Below are 13 crystals of space group Pm with their bulk modulus and density, all calculated with SevenNet-0 using SevenNet 0.13.0.

```
crystal         bulk modulus (GPa)  density (g/cm³)
SiGeSn2                       47.6             4.88
BaCaLiMgZn2                   23.8             3.54
Mg3Cd5O8                      98.2             5.25
Zn3Pt3Sn2                     77.7            11.14
Ni3PdGe4                     133.1             8.27
Co10NiPd5                    167.9             9.83
W2GeSnO10                     18.8             4.68
Zr3PtSi4                     122.6             6.94
Ni3Pd2PtIr2Si4               185.0            11.27
Ni2PdRuSi4                   159.8             6.82
Co3PtSiGe                    184.1            10.57
Ni8SiGe7                     135.7             7.76
NiIr3Si4                     169.7            11.19
```

At 185.0 GPa, the bulk modulus of Ni3Pd2PtIr2Si4 is the highest. At 18.8 GPa, that of W2GeSnO10 is the lowest. As a tendency, the density is higher where the bulk modulus is higher. Ni2PdRuSi4 breaks this tendency: its bulk modulus is higher than that of Zn3Pt3Sn2 (159.8 GPa against 77.7 GPa), yet its density is lower (6.82 g/cm³ against 11.14 g/cm³). The 3 crystals that contain tin have a mean bulk modulus of 48.0 GPa, the others one of 138.0 GPa.